# Point defects in crystals that contain lithium: maximum gap near the Fermi level and maximum atomic spin moment

We calculated the maximum gap near the Fermi level and maximum atomic spin moment of 7 point defects in crystals that contain lithium with WC, using GPAW 26.7.0. The results are summarized in the table. The crystal structures had been relaxed with r2SCAN before these calculations.

| crystal | crystal structure | defect | max. gap near the Fermi level (eV) | max. spin moment of an atom (μB) |
|---|---|---|---|---|
| LiIO3 | P6_3 | Co-doped, cell of 30 atoms | 2.09 | 1.8 |
| Li2Ti6O13 | C2/m | 7.69% N | 1.90 | 0.3 |
| LiCrO2 | R-3m | P-doped, cell of 28 atoms | 0.30 | 2.7 |
| CaLiN | Pnma | Ca vacancy, cell of 23 atoms | 1.13 | 0.2 |
| Li3N | P6/mmm | C-doped, cell of 32 atoms | 0.50 | 0.2 |
| Li2SiO3 | Cmc2_1 | Al-doped, cell of 36 atoms | 5.00 | 0.2 |
| LiHF2 | R-3m | S-doped, cell of 32 atoms | 4.85 | 0.5 |

Among these crystals, Al-doped Li2SiO3 has the largest maximum gap near the Fermi level (5.00 eV) and P-doped LiCrO2 the smallest (0.30 eV). Across these entries, the maximum atomic spin moment and the maximum gap near the Fermi level vary without an evident pattern between them.